Table of band gap and formation energy for crystals of space group P6_3mc

For 8 crystals of space group P6_3mc I ran PBEsol calculations in Quantum ESPRESSO 7.5. The table shows the resulting band gap and formation energy. The average atomic mass is fixed by the formula, so it doesn't depend on the calculations. With PBEsol, calculated band gaps usually come out below the measured values.

| crystal | mean atomic mass (u) | band gap (eV) | formation energy (eV/atom) |
|---|---|---|---|
| Al5C3N | 20.55 | 0.74 | -0.3646 |
| MgTlGe | 100.44 | 0.00 | 0.1067 |
| Al4As3P | 45.46 | 1.60 | -0.4655 |
| Ga5C3N | 44.30 | 0.33 | 0.2927 |
| MnFe4W | 77.03 | 0.00 | 0.0114 |
| KZnSb | 75.41 | 0.31 | -0.2705 |
| Ga3AsN2 | 52.02 | 0.00 | -0.2007 |
| In5C3N | 69.35 | 0.00 | 0.7701 |

If you follow one element down its group, Al5C3N 0.74 eV, Ga5C3N 0.33 eV, In5C3N 0.00 eV, the band gap goes down at each step. I see a tendency for a higher mean atomic mass to come with a smaller band gap, with a few entries that don't follow it. It doesn't hold for every pair. For KZnSb I get a mean atomic mass of 75.41 u and a band gap of 0.31 eV, for Ga3AsN2 a mean atomic mass of 52.02 u and a band gap of 0.00 eV, so KZnSb has the higher mean atomic mass but its band gap is larger.